This table holds calculated lattice parameter c and degree of spin polarisation near the Fermi level for 15 crystals of space group P-6m2. The calculations used PBE+D3(BJ) and were run in GPAW 26.7.0.

```
crystal,c (Å),degree of spin polarisation (%)
VSnSe2S2,11.491,45.31
ReWTe2Se2,12.929,7.05
VMoSe4,12.507,31.53
NbVSe2S2,12.035,28.42
MoPF,12.706,38.24
MoAsF,12.962,40.88
NbReS4,11.584,10.21
VSbP2Cl2,12.064,4.33
VBiSe2O2,13.108,27.23
ZrReS4,11.726,24.56
VGaTe4,12.701,28.79
ZrVS4,11.686,51.60
TiReTe2S2,12.211,25.38
VReSe2S2,11.745,11.34
VSbTe4,14.079,26.98
```

The highest degree of spin polarisation near the Fermi level is found for ZrVS4, with 51.60 %. The lowest is found for VSbP2Cl2, with 4.33 %. Knowing the degree of spin polarisation near the Fermi level of a crystal here says little about its lattice parameter c.